We calculated the band gap and volume per atom of 10 crystals that contain zinc with PBEsol. The calculations were run in SIESTA. The results are in the table.

```
crystal             band gap (eV)  volume per atom (Å³)
Mg3ZnO4 (P4/mmm)            2.624                  9.55
MgZnTe2 (P3m1)              1.720                 30.55
Zn2GaAgS4 (Pmn2_1)          1.684                 20.55
Mg3ZnSe2S2 (Cmmm)           1.042                 18.89
Zn2CdSe3 (P3m1)             0.852                 24.74
Zn3HgTe4 (R3m)              0.643                 29.12
Zr2Zn (I4/mmm)              0.000                 19.48
ZnAu2SnSe3S (Cm)            0.000                 24.32
Zn2PbAsP (P4mm)             0.000                 23.13
ZnNi (P4/mmm)               0.000                 11.40
```

There is no clear trend between band gap and volume per atom in this set of crystals. In the table, the volume per atom ranges from 9.55 Å³ for Mg3ZnO4 to 30.55 Å³ for MgZnTe2. So MgZnTe2 has the largest volume per atom and Mg3ZnO4 the smallest volume per atom.

Calculated band gaps with PBEsol usually come out smaller than measured ones.